## Table of electron affinity, ionisation energy and minimum direct gap for sheets that contain sulfur

The table lists the electron affinity, ionisation energy and minimum direct gap of 10 sheets that contain sulfur, calculated with PBE+D3(BJ) in GPAW.

| crystal | form | electron affinity (eV) | ionisation energy (eV) | minimum direct gap (eV) |
|---|---|---|---|---|
| ZrTiSn2S8 | single layer | 5.733 | 6.6 | 1.0 |
| HfS2 | 5 layers | 5.244 | 6.2 | 1.8 |
| Bi2S3 | parallel, S over S | 5.092 | 6.1 | 1.1 |
| Hf4Se5S3 | 2 layers | 5.078 | 5.6 | 0.6 |
| Bi2Se2S | 2 layers | 5.062 | 5.6 | 0.5 |
| Bi4Te2Se3S | 2 layers | 4.832 | 5.2 | 0.5 |
| In6Te2Se3S | 2 layers | 4.422 | 5.4 | 1.1 |
| WMoS4 | 4 layers | 4.296 | 5.2 | 1.5 |
| Sb4Se5S | 2 layers | 4.238 | 5.1 | 0.9 |
| ReSeS | 2 layers | 3.958 | 5.2 | 1.3 |

The ionisation energy tends to increase with the electron affinity: crystals whose electron affinity is larger mostly have a higher ionisation energy. An exception is Bi4Te2Se3S: its electron affinity is larger than that of In6Te2Se3S (4.832 eV against 4.422 eV), yet its ionisation energy is lower (5.2 eV against 5.4 eV). The mean electron affinity is 4.598 eV over the 6 entries that contain selenium and 5.091 eV over all other entries. Among the listed crystals, the electron affinity is largest for ZrTiSn2S8 (5.733 eV) and smallest for ReSeS (3.958 eV).